## Crystals of space group I-4m2: mean nearest-neighbour distance and density

Below are PBEsol values of mean nearest-neighbour distance and density for 15 crystals of space group I-4m2, obtained with VASP 6.6.1.

\begin{tabular}{lrr}
\hline
crystal & mean nearest-neighbour distance (Å) & density (g/cm³) \\
\hline
YAlIn2N4 & 2.161 & 6.86 \\
YInMoSiS8 & 2.255 & 3.42 \\
Hf2Ti2CN & 2.146 & 9.32 \\
CsScF4 & 2.096 & 3.47 \\
YFeCoB2 & 2.159 & 6.40 \\
PbBi2Te4 & 3.105 & 7.66 \\
Zn2BiSbN4 & 2.257 & 8.77 \\
ZnPb2Te3 & 2.882 & 6.16 \\
ScInSe3 & 2.606 & 5.10 \\
TiCu2PbO4 & 2.075 & 7.33 \\
Al3Ga2Sb5 & 2.659 & 4.74 \\
NbFeO4 & 1.963 & 4.86 \\
Sc2SnSe4 & 2.667 & 5.07 \\
Si3Sn2C & 2.287 & 4.60 \\
BaSrCu4O4 & 1.968 & 5.86 \\
\hline
\end{tabular}

The density ranges from 3.42 g/cm³ for YInMoSiS8 to 9.32 g/cm³ for Hf2Ti2CN. Sorting by mean nearest-neighbour distance reveals no consistent pattern in the density.